Formation energy and mean nearest-neighbour distance for crystals that contain germanium

For a first look at crystals that contain germanium, the table shows the formation energy and mean nearest-neighbour distance of 15 of them, as calculated with r2SCAN in the unnamed plane-wave code. You do not need a calculation for the mean atomic mass: it comes straight from the formula.

```
crystal	structure	formation energy (eV/atom)	mean nearest-neighbour distance (Å)	mean atomic mass (u)
Si3GeO8	P4/mmm	-1.49	1.98	23.74
ZrSiGe2O8	Pmmm	-2.36	1.87	32.71
SiGeSnN4	Cm	-0.19	1.90	39.35
GeSnO4	Immm	-1.79	1.92	42.56
Ge3SnC4	R-3m	0.62	1.81	48.08
YNbBe2SiGe	P-3m1	-0.56	2.39	50.09
SiGe	P3m1	0.02	2.39	50.36
Si4Ge4SnPbC2	Cm	0.42	2.23	62.73
CoCuGe2	Pmn2_1	0.05	2.35	66.93
FeCoRuGe	R-3m	-0.20	2.50	72.12
HfCo6Ge6	P6/mmm	-0.17	2.43	74.45
LiIn2Ge	Heusler	0.01	3.05	77.30
Pt4Si5Ge3	P-43m	-0.35	2.51	94.89
Tl2GeTe	I-42d	0.04	2.76	152.25
Re3Ge	Pm-3n	0.51	2.52	157.81
```

The largest mean nearest-neighbour distance belongs to LiIn2Ge (3.05 Å), and the smallest to Ge3SnC4 (1.81 Å). There is a tendency here: a higher mean atomic mass usually goes along with a larger mean nearest-neighbour distance. Ge3SnC4 and Si3GeO8 go against this. With 48.08 u, Ge3SnC4 has the higher mean atomic mass (for Si3GeO8 it is 23.74 u), but the mean nearest-neighbour distance of Ge3SnC4, 1.81 Å, is smaller than that of Si3GeO8, 1.98 Å. One caution: these calculations can't show whether every crystal here can be made. Some are only known on paper.